**Net spin moment per atom and Fermi velocity of selected crystals of three elements**

Here are net spin moment per atom and Fermi velocity of 7 crystals of three elements. Every number comes from an r2SCAN calculation in the unnamed plane-wave code. The structures had been relaxed with PBE beforehand.

```
crystal  structure  net moment per atom (μB)  mean Fermi velocity (×10⁵ m/s)
Mn2AlGa       Pmmm                     1.344                           4.893
FeNiPt        I4mm                     1.379                           3.484
CoNi2Ru       C2/m                     1.050                           2.983
Fe2CoNi       Imm2                     1.992                           2.874
GdScSi2       Amm2                     1.865                           3.924
TiAl2Ni     I4/mmm                     0.492                           3.211
MnFe2Co       Imm2                     2.567                           3.350
```

I see no consistent connection between Fermi velocity and net spin moment per atom in these data.